# Computed values for films with (010) faces that contain tin: surface energy and work function

Below, the surface energy and work function of 12 films with (010) faces that contain tin are shown. These values were obtained from r2SCAN calculations in VASP.

| crystal | crystal structure | film | surface energy (J/m²) | work function (eV) |
|---|---|---|---|---|
| GeSnSb2Te5(010) | Cm | 9.3 Å | 0.214 | 4.756 |
| Cu2SnTe3(010) | Imm2 | 12.9 Å | 0.301 | 4.555 |
| AuSn4(010) | Ccce | 11.8 Å | 0.423 | 4.085 |
| SiSn2Pb(010) | P2_1/m | 8.9 Å | 0.695 | 4.578 |
| CuAg2Sn(010) | P2_1/m | 9.1 Å | 0.744 | 4.534 |
| Ni3Sn3Bi(010) | Cm | 4.1 Å | 0.896 | 4.403 |
| Ca2GeSn(010) | Amm2 | 7.0 Å | 0.948 | 3.466 |
| Cu2PdSn(010) | P2_1/m | 4.4 Å | 1.024 | 4.561 |
| PdSn(010) | Pnma | 7.9 Å | 1.113 | 4.364 |
| IrSnSe(010) | P2_1/c | 9.5 Å | 1.184 | 4.577 |
| Ag2Pd3Sn(010) | C2/m | 6.2 Å | 1.194 | 4.481 |
| Si2GeSnC2(010) | Cm | 5.1 Å | 1.512 | 5.095 |

For these crystals, the work function cannot be told from the surface energy. No clear relation is found. At the top of the range in work function stands Si2GeSnC2(010), with 5.095 eV. At the bottom stands Ca2GeSn(010), with 3.466 eV.